Results for films that contain oxygen: mean nearest-neighbour distance and band gap

The calculations used HSE06 as implemented in the unnamed plane-wave code. They were carried out for 14 films that contain oxygen. The table gives the resulting mean nearest-neighbour distance and band gap.

| crystal | crystal structure | film | mean nearest-neighbour distance (Å) | band gap (eV) |
|---|---|---|---|---|
| SrCa4O5(010) | C2/m | 3.4 Å | 2.16 | 3.35 |
| SiO2(101) | rutile | 9.0 Å | 1.67 | 6.10 |
| Bi2SO2(001) | Pnnm | 7.6 Å | 2.25 | 2.48 |
| ZnMoO4(001) | P2/c | 9.7 Å | 1.78 | 4.68 |
| SrCoGe2O6(001) | C2/c | 7.9 Å | 1.83 | 3.99 |
| TaGaO4(001) | P2/c | 9.9 Å | 1.89 | 4.58 |
| Ag2SO3(001) | P2_1/c | 4.7 Å | 1.73 | 3.61 |
| MgVO3(010) | Cmcm | 20.3 Å | 1.81 | 3.59 |
| Sr2ZnCu2S2O2(100) | I4/mmm | 7.9 Å | 2.24 | 1.89 |
| ScTaO4(110) | P2/c | 3.7 Å | 1.94 | 5.33 |
| LaZnPO(100) | P4/nmm | 10.0 Å | 2.35 | 1.68 |
| TeO2(100) | P4_12_12 | 7.3 Å | 1.86 | 4.25 |
| Zn2GaNO2(100) | Cmc2_1 | 9.6 Å | 1.91 | 2.89 |
| Sr2SnO4(110) | Cmce | 5.2 Å | 2.11 | 3.63 |

In most pairs of crystals, the one with the larger mean nearest-neighbour distance has the smaller band gap. ScTaO4(110) does not fit this pattern when set beside Ag2SO3(001). Its mean nearest-neighbour distance is larger, 1.94 Å against 1.73 Å. Its band gap is larger, 5.33 eV against 3.61 eV. The largest band gap in the table belongs to SiO2(101), with 6.10 eV. The smallest belongs to LaZnPO(100), with 1.68 eV. The mean band gap is 2.66 eV for the 3 crystals that contain sulfur. For the rest it is 4.01 eV.